## Calculated gap between filled and empty levels and maximum atomic spin moment for point defects in crystals that contain oxygen

The table lists the gap between filled and empty levels and maximum atomic spin moment of 10 point defects in crystals that contain oxygen, calculated with LDA in SIESTA 5.4.2. Before these calculations, the structures had been relaxed with PBE.

```
crystal,crystal structure,defect,gap between filled and empty levels (eV),max. spin moment of an atom (μB)
Ti2MnNiO6,R3,"Ni-on-Mn antisite, cell of 40 atoms",0.215,4.11
NiN2O6,Pa-3,"Si-doped, cell of 36 atoms",0.078,1.52
GaBO3,R-3c,"B vacancy, cell of 39 atoms",0.192,0.84
GaIn3O6,R3,"In vacancy (site 3 of 3), cell of 39 atoms",0.034,0.50
ZnAl4CdO8,F-43m,"Al vacancy, cell of 27 atoms",0.000,0.46
Na2TaNbO6,C2,25% Hg,0.069,0.44
GaInO3,R3c,"Ga vacancy, cell of 39 atoms",0.000,0.42
AlInO3,R3c,"F interstitial, cell of 41 atoms",0.000,0.16
HfGeO4,I4_1/a,"In-doped, cell of 24 atoms",0.000,0.11
KNbO3,P4mm,"O vacancy (6-fold site), cell of 29 atoms",0.000,0.00
```

Crystals with a larger gap between filled and empty levels tend to have a larger maximum atomic spin moment, though not in every case. One exception is the B vacancy in GaBO3. It has a larger gap between filled and empty levels than Si-doped NiN2O6, 0.192 eV against 0.078 eV, but a smaller maximum atomic spin moment, 0.84 μB against 1.52 μB.